Here I collect 8 crystals of three elements and give their transverse speed of sound, Young's modulus and density, each calculated with PET-OMat-S using UPET 0.3.1.

```
crystal       structure  transverse speed of sound (km/s)  Young's modulus (GPa)  density (g/cm³)
YAl4N5             R-3m                             5.519                  343.6              4.6
MoCS             Cmc2_1                             4.518                  332.6              6.5
Ni2AsP            P-6m2                             2.645                  130.8              6.9
NiPdGe2          P2_1/m                             2.295                  119.7              8.5
VOsSb      half-Heusler                             1.528                   70.8             10.7
Ni3Au3Sn2            Pm                             1.343                   65.6             12.9
LaCeCu4           F-43m                             1.444                   48.0              8.2
K2CdCl4          I4/mmm                             1.744                   20.3              2.5
```

Crystals with a higher transverse speed of sound mostly have a lower density. The tendency does not hold for MoCS and K2CdCl4. The transverse speed of sound of MoCS is 4.518 km/s and that of K2CdCl4 is 1.744 km/s, but the density of MoCS, 6.5 g/cm³, is higher than the 2.5 g/cm³ of K2CdCl4. The density ranges from 2.5 g/cm³ for K2CdCl4 to 12.9 g/cm³ for Ni3Au3Sn2. Of the crystals in the table, 3 contain nickel. Their mean density is 9.4 g/cm³, while the others average 6.5 g/cm³.